## Table of formation energy and band gap for crystals of space group C2/m that contain germanium

This table holds calculated formation energy and band gap for 11 crystals of space group C2/m that contain germanium. I ran the calculations in CP2K at the LDA level. The column with the mean atomic mass is taken from the formula, not from the calculations.

```
crystal       formation energy (eV/atom)  mean atomic mass (u)  band gap (eV)
Al4GeO8                            −3.03                    24            4.1
Mg3SiGe2N6                         −0.86                    28            2.9
ZrGe3O8                            −2.35                    36            2.1
Ga4GeO8                            −2.09                    37            2.3
Mg2Zn2SiGeS8                       −0.79                    38            0.0
In4GeO8                            −1.72                    51            1.0
SiGe2Sn3N6                         −0.22                    51            0.0
Mg6ZnGeSe8                         −0.97                    57            0.4
SiGe4                               0.01                    64            0.5
CoGe                               −0.24                    66            0.0
GePb3                               0.13                   174            0.0
```

The band gap and the mean atomic mass tend to move in opposite directions, with some exceptions. I note SiGe4 and Mg2Zn2SiGeS8 as one departure from the rule. The band gap of SiGe4 (0.5 eV) is larger than that of Mg2Zn2SiGeS8 (0.0 eV), and still its mean atomic mass, 64 u, is higher than 38 u.